### Table: longitudinal speed of sound and bulk modulus of crystals of three elements

For 10 crystals of three elements, we calculated the longitudinal speed of sound and bulk modulus with PBEsol, using GPAW. The results are collected in the following table.

| crystal | longitudinal speed of sound (km/s) | bulk modulus (GPa) |
|---|---|---|
| Sc3AlC (Pm-3m) | 8.33 | 107 |
| LiGaC (half-Heusler) | 7.87 | 131 |
| NaMnH3 (cubic perovskite) | 6.07 | 52 |
| NaYS2 (R-3m) | 5.26 | 49 |
| Si2Ge3Sn (P3m1) | 5.24 | 69 |
| RbMnF3 (cubic perovskite) | 5.05 | 70 |
| ZrPtGe (half-Heusler) | 4.87 | 159 |
| Cd2SnS3 (P-3m1) | 4.51 | 76 |
| CdSn3S4 (Pm-3m) | 4.29 | 63 |
| BeCd2Se3 (I-4m2) | 4.03 | 60 |

In this table, the longitudinal speed of sound and the bulk modulus show no clear relation. The longitudinal speed of sound is highest for Sc3AlC (8.33 km/s) and lowest for BeCd2Se3 (4.03 km/s). Among the entries, 3 crystals contain cadmium. Their longitudinal speed of sound averages 4.28 km/s, and that of the other crystals 6.10 km/s.